**Crystals of space group P4mm that contain ruthenium compared by lattice parameter a and formation energy**

The table below lists the calculated lattice parameter a and formation energy of 14 crystals of space group P4mm that contain ruthenium. All values were obtained with PET-OMat-S in UPET.

| crystal | a (Å) | formation energy (eV/atom) |
|---|---|---|
| Cd3CoAgRu3 | 3.985 | 0.342 |
| CuAgIrRu | 2.757 | 0.158 |
| AlGaNi2Cu2Ru2 | 2.955 | -0.132 |
| NbCuRhRu | 3.191 | -0.185 |
| TiTaCuRu | 3.081 | -0.257 |
| TaCuRhRu | 3.178 | -0.277 |
| IrRuSiGe | 2.918 | -0.304 |
| PtRuSiGe | 3.352 | -0.336 |
| TiNbCoRu | 3.054 | -0.340 |
| Ti2Al2Ni2CuRu | 3.019 | -0.501 |
| Al7Cu3Ir2Ru2 | 3.036 | -0.577 |
| Al3CoPtRu | 3.020 | -0.769 |
| Ti3Al3RhRu5 | 3.057 | -0.774 |
| TiAlIrRu | 3.071 | -0.895 |

The formation energy ranges from -0.895 eV/atom for TiAlIrRu to 0.342 eV/atom for Cd3CoAgRu3. For these crystals, knowing the lattice parameter a says little about the formation energy.